## Maximum atomic spin moment and gap between filled and empty levels calculated for point defects in crystals that contain aluminium

Using SIESTA 5.4.2, the maximum atomic spin moment and gap between filled and empty levels of the 6 point defects in crystals that contain aluminium collected in this table were computed with revPBE. Prior to computing the properties, each structure was relaxed with PBE.

```
crystal	crystal structure	defect	max. spin moment of an atom (μB)	gap between filled and empty levels (eV)
AlBi3O6	R3	Sn-doped, cell of 30 atoms	0.426	0.4
ScAlGa2O6	Cm	Ga vacancy (site 2 of 2), cell of 29 atoms	0.647	0.3
YAl2GaN4	P3m1	N vacancy (next to 1 Al), cell of 31 atoms	0.203	0.1
Al2GaN3	Immm	N vacancy (site 2 of 2), cell of 29 atoms	0.170	0.0
Al3GaO6	R3	Hg-doped, cell of 40 atoms	0.149	0.0
AlGa2InO6	R3	Hg-doped, cell of 40 atoms	0.118	0.0
```

In most cases, a larger gap between filled and empty levels goes together with a larger maximum atomic spin moment. This does not hold for Sn-doped AlBi3O6 compared with the Ga vacancy in ScAlGa2O6. With a larger gap between filled and empty levels, 0.4 eV versus 0.3 eV, Sn-doped AlBi3O6 nonetheless has a smaller maximum atomic spin moment, 0.426 μB versus 0.647 μB.